## Crystals of space group Fm-3m and their calculated band gap and effective electron mass

For 13 crystals of space group Fm-3m we calculated the band gap and effective electron mass with LDA in VASP, and the table collects the results. Before any of this, the structures had already been relaxed with r2SCAN. Unlike the other columns, the mean atomic mass is fixed by the formula alone.

```
crystal,band gap (eV),electron mass (mₑ),mean atomic mass (u)
CsTlCl3,0.89,0.291,88.73
Ag2SeBr6,0.60,0.236,86.02
Sr2HfGeO6,4.52,0.373,52.24
Ba2TaAlO6,3.56,0.854,57.86
Tl2SeBr6,1.46,0.330,107.46
Ca2SiGeO6,2.12,0.313,27.69
Mg2TaAlO6,1.56,0.309,35.25
Sr2HfSiO6,4.16,0.677,47.78
Ba2TaAsO6,2.28,0.654,62.65
Ca2TaAlO6,3.49,0.719,38.41
ZrHfPb2O6,2.31,0.266,78.01
K2TaNbO6,1.69,0.372,44.80
BaSrTi2O6,1.70,0.551,41.67
```

If you scan the effective electron mass column, the top value belongs to Ba2TaAlO6 with 0.854 mₑ and the bottom value to Ag2SeBr6 with 0.236 mₑ. In general, a larger effective electron mass comes with a larger band gap in this table, with some exceptions. Not every pair fits. For Tl2SeBr6 the effective electron mass is 0.330 mₑ and for ZrHfPb2O6 it is 0.266 mₑ, so Tl2SeBr6 is ahead there. Its band gap, however, is smaller: 1.46 eV for Tl2SeBr6, 2.31 eV for ZrHfPb2O6.

With LDA, calculated band gaps usually come out smaller than the measured values.